### Ionisation energy and mean nearest-neighbour distance of films that contain tellurium from calculation

Here we gather the calculated ionisation energy and mean nearest-neighbour distance of 12 films that contain tellurium. Every value was obtained with LDA using SIESTA 5.4.2.

| crystal | crystal structure | film | ionisation energy (eV) | mean nearest-neighbour distance (Å) |
|---|---|---|---|---|
| SnPb2TeSe2(110) | I4/mmm | 9.2 Å | 4.285 | 2.9810 |
| CaTe(110) | rock salt | 11.1 Å | 4.061 | 3.0558 |
| Cd2TeSe(100) | Pmn2_1 | 6.7 Å | 5.620 | 2.6398 |
| SnPbTeSe(100) | P4/nmm | 4.4 Å | 4.783 | 2.8841 |
| ZnHg2Te2Se(100) | Imm2 | 6.6 Å | 5.265 | 2.6158 |
| HgTe(110) | – | 7 Å, Te at the surface | 5.258 | 2.7799 |
| Pb2TeSe(11-20) | R-3m | 4.4 Å | 4.931 | 2.8810 |
| MgPbTeSe(11-20) | R3m | 8.5 Å | 5.027 | 2.7061 |
| GeTe(11-20) | R3m | 8.4 Å | 4.868 | 2.7866 |
| Zn2CdHg3Te6(010) | Cm | 20.1 Å | 5.077 | 2.6792 |
| Pb2TeS(010) | – | 8 Å, S at the surface | 4.944 | 2.9470 |
| Na2Te(110) | antifluorite | 10.2 Å | 4.680 | 3.0164 |

The table suggests that the ionisation energy runs against the mean nearest-neighbour distance, so that a larger mean nearest-neighbour distance generally goes along with a lower ionisation energy. A counterexample is provided by Pb2TeS(010), whose mean nearest-neighbour distance of 2.9470 Å is larger than the 2.7866 Å of GeTe(11-20), while its ionisation energy (4.944 eV) is nevertheless higher than the 4.868 eV of GeTe(11-20). Among the crystals in the table, 3 contain mercury. Their mean ionisation energy is 5.200 eV, whereas the mean for the others is 4.800 eV. The ionisation energy ranges from 4.061 eV for CaTe(110) up to 5.620 eV for Cd2TeSe(100), so these two crystals mark the lowest and the highest ionisation energy in the table.